The table below lists the distance to the site's neighbours and change in volume per atom of 14 cadmium-doped crystals, all calculated with r2SCAN in VASP 6.6.1.

| crystal | crystal structure | defect | mean distance to neighbours (Å) | change in volume (%) |
|---|---|---|---|---|
| CuCSN | P6_3mc | Cd-doped, cell of 32 atoms | 2.253 | 5.48 |
| AlCo | CsCl type | Cd-doped, cell of 32 atoms | 2.534 | 2.02 |
| ZnS | zinc blende | Cd-doped, cell of 32 atoms | 2.507 | 1.85 |
| AlPd | CsCl type | Cd-doped, cell of 32 atoms | 2.765 | 1.37 |
| AlGa5Sb2As4 | Cm | Cd-doped, cell of 24 atoms | 2.640 | 1.32 |
| SrAgAs | P6_3/mmc | Cd-doped, cell of 24 atoms | 2.663 | 1.15 |
| Si | diamond | Cd-doped, cell of 54 atoms | 2.520 | 0.88 |
| ThAl2Au2 | P4/nmm | Cd-doped, cell of 30 atoms | 2.671 | 0.87 |
| Al4Sb3As | Amm2 | Cd-doped, cell of 32 atoms | 2.751 | 0.75 |
| SrMg2Sb2 | P-3m1 | Cd-doped, cell of 30 atoms | 2.914 | 0.05 |
| Hg3Te2S | P3m1 | Cd-doped, cell of 24 atoms | 2.808 | −0.06 |
| InPt7 | Fm-3m | Cd-doped, cell of 64 atoms | 2.820 | −0.08 |
| InAs | wurtzite | Cd-doped, cell of 36 atoms | 2.639 | −0.17 |
| AlGa3In2Sb6 | P3m1 | Cd-doped, cell of 36 atoms | 2.766 | −0.32 |

A quick scan shows that the distance to the site's neighbours ranges from 2.253 Å for Cd-doped CuCSN up to 2.914 Å for Cd-doped SrMg2Sb2. As a general pattern, the distance to the site's neighbours tends to be smaller where the change in volume per atom is larger. Some crystals may not follow it. Looking closely, Cd-doped AlPd and Cd-doped InAs do not fit the pattern. The change in volume per atom is 1.37 % for Cd-doped AlPd and −0.17 % for Cd-doped InAs, while the distance to the site's neighbours is 2.765 Å for Cd-doped AlPd and 2.639 Å for Cd-doped InAs, so the distance to the site's neighbours of Cd-doped AlPd is larger. If we average separately, the 3 crystals that contain sulfur reach a mean distance to the site's neighbours of 2.523 Å, and the rest reach 2.698 Å.